## Computed mean nearest-neighbour distance, band gap and surface energy of films that contain antimony

For each of 11 films that contain antimony, the mean nearest-neighbour distance, band gap and surface energy were calculated with PBEsol in VASP 6.6.1 and entered in the table below.

```
crystal,crystal structure,film,mean nearest-neighbour distance (Å),band gap (eV),surface energy (J/m²)
SnSb(110),rock salt,8.6 Å,2.920,0.000,0.46
Ni3Sn2Sb2(001),C2/m,10.2 Å,2.542,0.000,0.87
Cr2SbTe(11-20),P-6m2,8.0 Å,2.660,0.000,0.96
SbAs(11-20),R3m,14.2 Å,2.655,0.000,0.52
Ba2AgSb(110),Heusler,5.8 Å,3.368,0.000,0.48
Ga2SbP(11-20),P3m1,6.1 Å,2.409,0.296,0.53
Al2InSb3(010),Imm2,13.3 Å,2.688,0.523,0.62
BaCd2Sb2(10-11),P-3m1,7.3 Å,2.920,0.580,0.32
In3SbAsP(010),Imm2,8.7 Å,2.616,0.643,0.51
Ga5SbAs2P2(100),I-4m2,4.0 Å,2.367,0.750,0.57
BSbO4(100),I-4,7.2 Å,1.526,2.586,1.14
```

The surface energy ranges from 0.32 J/m² for BaCd2Sb2(10-11) to 1.14 J/m² for BSbO4(100). The surface energy and the mean nearest-neighbour distance broadly run against each other: crystals whose surface energy is higher mostly have a smaller mean nearest-neighbour distance. An exception is Cr2SbTe(11-20): its surface energy is higher than that of Ga2SbP(11-20) (0.96 J/m² against 0.53 J/m²), yet its mean nearest-neighbour distance is larger (2.660 Å against 2.409 Å).